Computed values of surface energy, work function and density of states near the Fermi level in films that contain beryllium

The table lists surface energy, work function and density of states near the Fermi level for 9 films that contain beryllium. All values were calculated with PBE in VASP 6.6.1.

| crystal | crystal structure | film | surface energy (J/m²) | work function (eV) | DOS within 0.2 eV of the Fermi level (states/eV per atom) |
|---|---|---|---|---|---|
| LiBe2GePb(100) | P4/nmm | 7.9 Å | 0.35 | 3.70 | 0.177 |
| CaTiBePb2(100) | P4/nmm | 9.0 Å | 0.59 | 3.44 | 0.436 |
| CaBe2Ge2(100) | P4/nmm | 10.1 Å | 0.91 | 4.07 | 0.348 |
| BeAl2Ni3(010) | Cmmm | 18.0 Å | 1.43 | 4.63 | 0.482 |
| TiBeCo2(110) | Heusler | 3.9 Å | 2.29 | 4.26 | 0.809 |
| BeFeNi2(110) | P4/mmm | 5.4 Å | 2.35 | 4.76 | 0.739 |
| BeCo(110) | CsCl type | 11.0 Å | 2.72 | 4.94 | 1.035 |
| Be2B(311) | antifluorite | 11.0 Å | 3.03 | 4.85 | 0.315 |
| TiBeB(11-20) | P-6m2 | 6.6 Å | 3.29 | 4.15 | 0.776 |

The work function and the surface energy mostly rise together. Where the work function is larger, the surface energy is usually higher too. Compare BeFeNi2(110) with TiBeB(11-20). The work function is 4.76 eV for BeFeNi2(110) and 4.15 eV for TiBeB(11-20), so it is larger for BeFeNi2(110). The surface energy is 2.35 J/m² for BeFeNi2(110) and 3.29 J/m² for TiBeB(11-20), which is lower for BeFeNi2(110).

Of all crystals in the table, BeCo(110) has the largest work function, with 4.94 eV. CaTiBePb2(100) has the smallest, with 3.44 eV. The mean work function is 3.95 eV for the 3 crystals that contain titanium and 4.49 eV for all others.